### Effective hole masses in crystals that contain silver

Calculations with PBE in CP2K give the effective hole masses shown here. The set holds 6 crystals that contain silver. Each crystal structure was first relaxed with r2SCAN, then used in these calculations. The calculations do not give the mean atomic mass. It follows directly from the formula.

```
crystal,structure,mean atomic mass (u),hole mass (mₑ)
AgSbSeS,R3m,85.17,0.177
TaAgN2,R-3m,79.21,0.362
Cu3AgO2,Cmce,55.08,0.469
TaAgO3,Fd-3m,67.36,1.093
LiScAg2Cl6,Fm-3m,48.03,1.386
VAg3O4,I-42m,54.82,1.500
```

Of all the crystals here, VAg3O4 has the largest effective hole mass. Its value is 1.500 mₑ. The smallest effective hole mass is that of AgSbSeS, 0.177 mₑ. Look at mean atomic mass and effective hole mass side by side. A higher mean atomic mass usually comes with a smaller effective hole mass. Not every crystal fits. TaAgO3 has a higher mean atomic mass than Cu3AgO2 (67.36 u against 55.08 u), but a larger effective hole mass (1.093 mₑ against 0.469 mₑ). Compare Cu3AgO2 with VAg3O4. Their mean atomic mass values, 55.08 u and 54.82 u, nearly match. Their effective hole mass values, 0.469 mₑ and 1.500 mₑ, clearly do not.